**Results for point defects in crystals that contain indium: defect formation energy, outward shift of the neighbours and maximum shift of a host atom**

The table below lists the defect formation energy, outward shift of the neighbours and maximum shift of a host atom of 13 point defects in crystals that contain indium. All values were calculated with PBE in the unnamed code.

| crystal | crystal structure | defect | defect formation energy (eV) | mean outward shift of neighbours (Å) | max. shift of a host atom (Å) |
|---|---|---|---|---|---|
| ScInCdO4 | R3m | In vacancy, cell of 27 atoms | 8.107 | 0.3 | 0.35 |
| AlIn2N3 | Cmc2_1 | Al vacancy, cell of 23 atoms | 8.618 | 0.3 | 0.33 |
| ScInO3 | R32 | Sc vacancy, cell of 39 atoms | 13.202 | 0.2 | 0.32 |
| Al2Ga3In3N8 | Cm | Ga vacancy (site 2 of 3), cell of 31 atoms | 6.532 | 0.3 | 0.29 |
| In4SbAsP2 | Amm2 | In-on-Sb antisite, cell of 32 atoms | 1.310 | 0.0 | 0.28 |
| GaInCuO4 | R3m | In vacancy, cell of 27 atoms | 5.334 | 0.2 | 0.23 |
| In4SbAs2P | Pmm2 | P-on-Sb antisite, cell of 32 atoms | -0.206 | -0.2 | 0.20 |
| Al2In2AsP3 | Amm2 | As-on-Al antisite (next to 4 P), cell of 32 atoms | 2.446 | 0.1 | 0.17 |
| Sc7InN8 | C2/m | Sc vacancy (site 4 of 4), cell of 31 atoms | 9.226 | 0.1 | 0.14 |
| Ga5InAsP5 | P3m1 | As-on-In antisite, cell of 48 atoms | 1.514 | 0.0 | 0.13 |
| AlIn2AsP2 | P3m1 | P-on-In antisite (next to 3 As and 1 P), cell of 24 atoms | 1.797 | -0.1 | 0.11 |
| In2Ag | I4/mcm | Ag vacancy, cell of 23 atoms | 0.300 | -0.1 | 0.11 |
| InAg3 | Cu3Au type | Ag vacancy, cell of 31 atoms | 0.485 | 0.0 | 0.10 |

On the whole, the crystals with the larger maximum shift of a host atom are also those with the larger outward shift of the neighbours. The P-on-Sb antisite in In4SbAs2P and the Ag vacancy in InAg3 form an exception. The maximum shift of a host atom of the P-on-Sb antisite in In4SbAs2P (0.20 Å) is larger than that of the Ag vacancy in InAg3 (0.10 Å). Even so, the outward shift of the neighbours of the P-on-Sb antisite in In4SbAs2P (-0.2 Å) is smaller than that of the Ag vacancy in InAg3 (0.0 Å). A further exception appears when the In-on-Sb antisite in In4SbAsP2 is compared with the As-on-Al antisite in Al2In2AsP3. Here the In-on-Sb antisite in In4SbAsP2 shows the larger maximum shift of a host atom (0.28 Å against 0.17 Å). Yet its outward shift of the neighbours of 0.0 Å is smaller than the 0.1 Å found for the As-on-Al antisite in Al2In2AsP3. Of all crystals in the table, the In vacancy in ScInCdO4 has the largest maximum shift of a host atom, at 0.35 Å. The smallest maximum shift of a host atom belongs to the Ag vacancy in InAg3, at 0.10 Å.